### Density of states near the Fermi level, lattice parameter a and Fermi velocity: values for crystals of the NiAs type

Calculations with AM05 in VASP 6.6.1 supplied the density of states near the Fermi level, lattice parameter a and Fermi velocity shown below for 14 crystals of the NiAs type. Mean atomic masses are derived from the formulae, not from the calculations.

| crystal | mean atomic mass (u) | DOS within 0.2 eV of the Fermi level (states/eV per atom) | a (Å) | mean Fermi velocity (×10⁵ m/s) |
|---|---|---|---|---|
| PtSn | 157 | 0.361 | 4.119 | 9.86 |
| CdTe | 120 | 0.253 | 4.260 | 4.61 |
| ScTe | 86 | 0.767 | 4.047 | 3.45 |
| PtSb | 158 | 0.450 | 4.166 | 7.69 |
| HfN | 96 | 0.377 | 3.107 | 4.99 |
| MnBi | 132 | 0.532 | 4.223 | 5.19 |
| NiS | 45 | 0.620 | 3.402 | 3.55 |
| ZnTe | 96 | 0.273 | 4.010 | 5.47 |
| SiGe | 50 | 0.342 | 3.713 | 11.65 |
| PtAs | 135 | 0.471 | 3.869 | 6.84 |
| MoN | 55 | 0.452 | 2.826 | 7.13 |
| TiGe | 60 | 0.588 | 3.524 | 2.94 |
| TaN | 97 | 0.249 | 2.886 | 4.95 |
| PtBi | 202 | 0.466 | 4.363 | 8.96 |

The lattice parameter a ranges from 2.826 Å for MoN to 4.363 Å for PtBi. There is a general tendency for the lattice parameter a to be larger in crystals with a higher mean atomic mass. The tendency does not hold for TaN and SiGe. With a mean atomic mass of 97 u, TaN exceeds SiGe (50 u), while its lattice parameter a of 2.886 Å is smaller than the 3.713 Å of SiGe. A further exception is found in PtSn and CdTe. Although the mean atomic mass of PtSn is higher, at 157 u compared with 120 u, its lattice parameter a (4.119 Å) is smaller than that of CdTe (4.260 Å). For PtAs 3.869 Å, PtSb 4.166 Å, PtBi 4.363 Å, where one element moves down its group, the lattice parameter a grows throughout.